Calculations with r2SCAN, performed in the unnamed code, provide the gap between filled and empty levels and distance to the site's neighbours of 7 point defects in crystals that contain oxygen, which are shown in the table.

| crystal | crystal structure | defect | gap between filled and empty levels (eV) | mean distance to neighbours (Å) |
|---|---|---|---|---|
| MgTi2O5 | Cmcm | Zr-doped, cell of 48 atoms | 3.334 | 2.0824 |
| TiZnO3 | R-3 | 25% Cd | 3.501 | 2.2803 |
| BaBiO3 | C2/m | K-doped, cell of 30 atoms | 0.000 | 2.9444 |
| Ta2O5 | Pmmn | 12.5% V | 1.902 | 1.9163 |
| ZrO2 | P2_1/c | 6.25% Lu | 0.000 | 2.2395 |
| Cu2O | Pn-3m | Pd-doped, cell of 48 atoms | 0.000 | 2.0419 |
| HfO2 | P4_2/nmc | 25% Fe | 0.713 | 1.8036 |

Among the crystals in the table, K-doped BaBiO3 has the largest distance to the site's neighbours, at 2.9444 Å, and HfO2 with 25% Fe the smallest, at 1.8036 Å. The gap between filled and empty levels does not follow the distance to the site's neighbours in any evident way here. Although Zr-doped MgTi2O5 and Pd-doped Cu2O are almost equal in distance to the site's neighbours, at 2.0824 Å and 2.0419 Å, their gap between filled and empty levels differs markedly: 3.334 eV against 0.000 eV.